**Computed Debye temperature, longitudinal speed of sound and density for crystals that contain sulfur**

In this table, 7 crystals that contain sulfur appear with their Debye temperature, longitudinal speed of sound and density. None of the numbers were measured. All were calculated with PET-OMAD-S in UPET.

| crystal | structure | elastic Debye temperature (K) | longitudinal speed of sound (km/s) | density (g/cm³) |
|---|---|---|---|---|
| Zn4TeSe2S | Amm2 | 264 | 4.3 | 5.24 |
| Cu2HgSnTeSeS2 | Cm | 203 | 3.7 | 6.30 |
| Sr4Te3S | Pm-3m | 230 | 4.0 | 4.69 |
| Al2CuAgS4 | I-42m | 326 | 5.5 | 3.81 |
| Zn4Te3S | P-43m | 239 | 4.0 | 5.48 |
| KNbS2 | P6_3/mmc | 383 | 5.6 | 4.17 |
| CuAg3Ge2S6 | P1 | 229 | 4.2 | 4.87 |

Of all entries, Cu2HgSnTeSeS2 has the highest density (6.30 g/cm³) and Al2CuAgS4 the lowest (3.81 g/cm³). Across the table, a lower longitudinal speed of sound is mostly found in crystals whose density is higher. Against this tendency, Zn4TeSe2S has a higher density than Sr4Te3S (5.24 g/cm³ against 4.69 g/cm³) but a higher longitudinal speed of sound (4.3 km/s against 4.0 km/s).